### A comparison of Young's modulus and density of states near the Fermi level among crystals that contain tin

For each of 6 crystals that contain tin, we calculated the Young's modulus and density of states near the Fermi level with PBEsol, using GPAW 26.7.0.

\begin{tabular}{lrrr}
\hline
crystal & structure & Young's modulus (GPa) & DOS within 0.2 eV of the Fermi level (states/eV per atom) \\
\hline
LuHgSn & half-Heusler & 5.6 & 0.6 \\
CdSnAs2 & R-3m & 78.9 & 0.5 \\
Na2AgSn & F-43m & 43.2 & 0.4 \\
Na2AuSn & F-43m & 46.1 & 0.3 \\
SnP & rock salt & 118.7 & 0.3 \\
Si2Ge2SnC & P3m1 & 141.1 & 0.3 \\
\hline
\end{tabular}

In this set, a higher Young's modulus generally comes with a lower density of states near the Fermi level, although the relation is not strict. Compare CdSnAs2 and Na2AgSn. The Young's modulus of CdSnAs2 (78.9 GPa) is higher than that of Na2AgSn (43.2 GPa), but the density of states near the Fermi level of CdSnAs2 (0.5 states/eV per atom) is higher than that of Na2AgSn (0.4 states/eV per atom).